This table contains calculated values of minimum direct gaps for 10 crystals of three elements. The calculations used PBE0@PBE and were carried out in GPAW 26.7.0. Atomic positions and cell parameters were taken from a preceding PBE+D3(BJ) relaxation. The mean atomic mass follows from the chemical formula and is therefore not an output of the calculations.

```
crystal,structure,minimum direct gap (eV),mean atomic mass (u)
SnPbI6,R3,1.91,136
HfCdBr6,R3,4.93,96
W3MoS8,Cm,2.79,75
Mg2SnBr6,C2/m,4.33,72
Zr2Br5Cl3,P1,5.00,69
MgB2Br8,P-3m1,4.09,62
MgSn3O4,Cm,2.67,56
ZrHfCl8,P2,6.00,55
Ge2CO2,I-4m2,3.48,38
AlB5P6,P-62m,1.55,22
```

Sorting the entries by minimum direct gap does not produce any recognizable order in mean atomic mass. The 4 crystals that contain bromine have a mean minimum direct gap of 4.59 eV. The others have a mean of 3.07 eV. Minimum direct gap ranges from 1.55 eV for AlB5P6 to 6.00 eV for ZrHfCl8.